This table holds formation energy and mean nearest-neighbour distance for 15 crystals that contain silver. The calculations used PET-OMAD-S as implemented in UPET 0.3.1.

```
crystal,structure,formation energy (eV/atom),mean nearest-neighbour distance (Å)
LiAgS2,Pnnm,-0.41,2.4350
Cu2Ag,P-3m1,0.11,2.5563
Li4AgCl5,R-3m,-1.57,2.5593
Ag2Mo3,C2/m,0.46,2.6043
Ag3BiSe4,C2/m,-0.13,2.6569
MgCuAg,Imma,-0.09,2.6690
Ag3AuHg4Te4I4,Pm,-0.19,2.7191
NaAgCl2,P-3m1,-1.12,2.7555
Al3Ag,C2/m,-0.03,2.7876
NaLiAg6I8,F-43m,-0.55,2.8125
Ag7Pd,Pmm2,-0.01,2.8171
In2Ag,antifluorite,-0.03,2.8363
InAg3Au3Sn,P3m1,-0.08,2.9064
CsRbAg4I6,Amm2,-0.76,2.9744
La3Zn2Ag,P-3m1,-0.34,3.1829
```

The highest formation energy is found for Ag2Mo3 (0.46 eV/atom), the lowest formation energy for Li4AgCl5 (-1.57 eV/atom). Knowing the formation energy of a crystal here does not tell much about its mean nearest-neighbour distance. Crystals that contain lithium (3 of them) average -0.84 eV/atom in formation energy, the rest -0.18 eV/atom.